We consider 13 crystals of space group C2/m. Their minimum optical phonon frequency, bulk modulus and transverse speed of sound, given in the table, are results of PBE calculations carried out in the unnamed code.

| crystal | min. optical phonon at Γ (cm⁻¹) | bulk modulus (GPa) | transverse speed of sound (km/s) |
|---|---|---|---|
| Cu3Au5Sn8 | 28.62 | 75 | 1.58 |
| Pb6Te2SeS3 | -26.88 | 46 | 1.85 |
| Cd2Sb2O7 | 69.86 | 76 | 2.05 |
| ZrHfO4 | 67.63 | 176 | 2.62 |
| Li2TiCoO4 | -73.61 | 117 | 3.82 |
| Hf3Ti2N5 | 106.34 | 253 | 3.87 |
| Y6AlN7 | -289.06 | 158 | 4.33 |
| HfTiMo2C4 | 115.52 | 282 | 4.58 |
| TiAl6Mo | 165.42 | 123 | 4.85 |
| Sc4InN5 | 123.17 | 190 | 5.04 |
| Sc4GaN5 | 105.97 | 197 | 5.20 |
| Sc3AlN4 | 182.18 | 205 | 5.90 |
| Sc4AlN5 | 190.00 | 203 | 5.93 |

Among these crystals, Sc4AlN5 has the highest minimum optical phonon frequency and Y6AlN7 the lowest. On the whole, crystals with a higher transverse speed of sound also have a higher minimum optical phonon frequency. Consider, as a counterexample, Y6AlN7 and Cd2Sb2O7. The transverse speed of sound is 4.33 km/s for Y6AlN7 and 2.05 km/s for Cd2Sb2O7, whereas the minimum optical phonon frequency is -289.06 cm⁻¹ and 69.86 cm⁻¹, so the minimum optical phonon frequency of Y6AlN7 is lower despite its higher transverse speed of sound. A further exception should be recorded. Of Li2TiCoO4 and Cu3Au5Sn8, it is Li2TiCoO4 that has the higher transverse speed of sound (3.82 km/s, compared with 1.58 km/s for Cu3Au5Sn8). Nevertheless, its minimum optical phonon frequency is lower, with -73.61 cm⁻¹ for Li2TiCoO4 and 28.62 cm⁻¹ for Cu3Au5Sn8. Grouping the table, we obtain a mean minimum optical phonon frequency of 150.33 cm⁻¹ for the 4 crystals that contain scandium and of 18.20 cm⁻¹ for all others. The series Sc4AlN5 190.00 cm⁻¹, Sc4GaN5 105.97 cm⁻¹, Sc4InN5 123.17 cm⁻¹ differs only in one element, taken from successive rows of the same group. Along it, the minimum optical phonon frequency does not vary monotonically. The negative entries in the table are to be read as imaginary frequencies. A structure that shows such a frequency is not stable in the form considered.